### Overview of band gap and volume per atom in crystals of space group Imm2

Calculated with optB88-vdW in CP2K 2026.2, the band gap and volume per atom of 8 crystals of space group Imm2 are collected in the table below.

| crystal | band gap (eV) | volume per atom (Å³) |
|---|---|---|
| Nb2AsP | 0.00 | 17.230 |
| TiWAs2 | 0.00 | 16.869 |
| Cd5Hg2Te6Se | 0.00 | 35.826 |
| Zr3WTe8 | 0.00 | 30.841 |
| GaIn2P3 | 0.45 | 24.728 |
| YScAlN3 | 0.64 | 11.738 |
| WMo3Se8 | 0.92 | 21.546 |
| Al5As4P | 1.70 | 22.985 |

Across the table, knowing the volume per atom of a crystal says little about its band gap. With 35.826 Å³, Cd5Hg2Te6Se has the largest volume per atom listed, while YScAlN3 has the smallest at 11.738 Å³.